Density of states near the Fermi level and distance to the site's neighbours of point defects in crystals that contain phosphorus

Values of density of states near the Fermi level and distance to the site's neighbours for 6 point defects in crystals that contain phosphorus follow. They were calculated with PBE+D3(BJ) in GPAW.

```
crystal   crystal structure                      defect  DOS within 0.4 eV of the Fermi level (states/eV per atom)  mean distance to neighbours (Å)
Hf2P3I3                  Pm                    16.7% Se                                                      0.230                           2.9230
VInP2I2               P-6m2  Se-doped, cell of 24 atoms                                                      0.534                           2.6980
As4P                     Cm  Sb-doped, cell of 30 atoms                                                      0.150                           2.6718
MoPI                 P6_3mc                      25% Se                                                      0.357                           2.5483
VPBr                 P6_3mc  Se-doped, cell of 24 atoms                                                      0.632                           2.5090
VInP2Br2              P-6m2                      25% Si                                                      0.600                           2.4642
```

The distance to the site's neighbours ranges from 2.4642 Å for VInP2Br2 with 25% Si to 2.9230 Å for Hf2P3I3 with 16.7% Se. On the whole, the density of states near the Fermi level is lower where the distance to the site's neighbours is larger. Hf2P3I3 with 16.7% Se is an exception: its distance to the site's neighbours is larger than that of Sb-doped As4P (2.9230 Å against 2.6718 Å), yet its density of states near the Fermi level is higher (0.230 states/eV per atom against 0.150 states/eV per atom).